Table of density and mean nearest-neighbour distance for crystals of three elements

Below you find the density and mean nearest-neighbour distance for 13 crystals of three elements. The numbers are calculated values. We used optB86b-vdW in VASP 6.6.1. The mean atomic mass is not a calculated result. It follows from the formula.

\begin{tabular}{lrrrr}
\hline
crystal & structure & density (g/cm³) & mean nearest-neighbour distance (Å) & mean atomic mass (u) \\
\hline
Ti2FeS4 & spinel & 3.759 & 2.287 & 40.0 \\
HfNiSi & half-Heusler & 9.243 & 2.492 & 88.4 \\
Pd3TeSe5 & P3m1 & 7.537 & 2.568 & 93.5 \\
WAsBr & P-3m1 & 9.260 & 2.586 & 112.9 \\
SrPt6B2 & P6/mmm & 14.021 & 2.257 & 142.2 \\
Sc3AlN4 & P-43m & 3.372 & 2.004 & 27.2 \\
GeSnP2 & R3m & 3.870 & 2.420 & 63.3 \\
Ti5C2N3 & P-6m2 & 5.021 & 2.158 & 30.5 \\
YAlO3 & cubic perovskite & 5.410 & 1.999 & 32.8 \\
KWO3 & cubic perovskite & 7.338 & 2.135 & 54.2 \\
Al2RhRu & P4/mmm & 8.035 & 2.587 & 64.5 \\
Ni6MoSi6 & P6/mmm & 6.681 & 2.369 & 47.4 \\
NaNbO3 & R-3 & 4.245 & 1.988 & 32.8 \\
\hline
\end{tabular}

Compare the mean nearest-neighbour distance with the mean atomic mass. On the whole, a larger mean nearest-neighbour distance comes with a higher mean atomic mass. The tendency does not always hold. For Al2RhRu the mean nearest-neighbour distance is 2.587 Å, for SrPt6B2 it is 2.257 Å. The mean atomic mass of Al2RhRu is 64.5 u, which is lower than the 142.2 u of SrPt6B2. Compare Ti2FeS4 with KWO3 as well. For Ti2FeS4, the mean nearest-neighbour distance is larger: 2.287 Å against 2.135 Å. The mean atomic mass of Ti2FeS4 is lower all the same, with 40.0 u against 54.2 u. Of all crystals here, Al2RhRu has the largest mean nearest-neighbour distance: 2.587 Å. NaNbO3 has the smallest mean nearest-neighbour distance: 1.988 Å.